Calculated density of states near the Fermi level, formation energy and volume per atom of crystals that contain sulfur

For each of 9 crystals that contain sulfur, the table gives density of states near the Fermi level, formation energy and volume per atom. The values come from calculations with PBE, carried out in SIESTA.

```
crystal,structure,DOS within 0.2 eV of the Fermi level (states/eV per atom),formation energy (eV/atom),volume per atom (Å³)
LaZnSbS,P4/nmm,0.14,-1.104,25.377
RbCu4S3,P4/mmm,0.50,-0.479,18.394
NiS,R3m,0.52,-0.374,14.012
VSO,Cmmm,0.53,-1.632,13.396
LiTiS2,P-3m1,0.54,-1.536,16.083
Li2CuS2,P-4m2,0.59,-0.823,17.371
LiNiSO,R3m,0.64,-0.950,11.625
MgCu4S5,R3m,0.81,-0.402,19.053
Y2PTe2S,P-3m1,0.99,-0.901,25.002
```

Sorting the entries by formation energy does not bring the volume per atom into any clear order. The 3 crystals that contain copper have a mean formation energy of −0.568 eV/atom, the remaining ones a mean of −1.083 eV/atom.